### Notes on mean nearest-neighbour distance and band gap of crystals of space group R-3m

The table below lists the mean nearest-neighbour distance and band gap of 10 crystals of space group R-3m, which I calculated with PBE in VASP. I did not calculate the mean atomic mass. It is fixed by the formula of each crystal.

| crystal | mean atomic mass (u) | mean nearest-neighbour distance (Å) | band gap (eV) |
|---|---|---|---|
| NiAu | 127.8 | 2.69 | 0.000 |
| Hf2PC | 100.0 | 2.41 | 0.000 |
| TaNb4N5 | 62.3 | 2.20 | 0.000 |
| MnCdS2 | 57.9 | 2.64 | 0.263 |
| YMn2O4 | 37.5 | 2.08 | 0.000 |
| ZrTi3N4 | 36.4 | 2.16 | 0.000 |
| NaNbN2 | 36.0 | 2.22 | 1.027 |
| Sc6InN7 | 34.5 | 2.27 | 0.290 |
| NaScO2 | 25.0 | 2.23 | 3.988 |
| SiC | 20.0 | 1.76 | 0.436 |

On the whole, the band gap is smaller where the mean atomic mass is higher. I note MnCdS2 against ZrTi3N4 as an exception: the mean atomic mass is 57.9 u vs. 36.4 u, so the mean atomic mass of MnCdS2 is higher, while its band gap, 0.263 eV, is larger than the 0.000 eV I get for ZrTi3N4.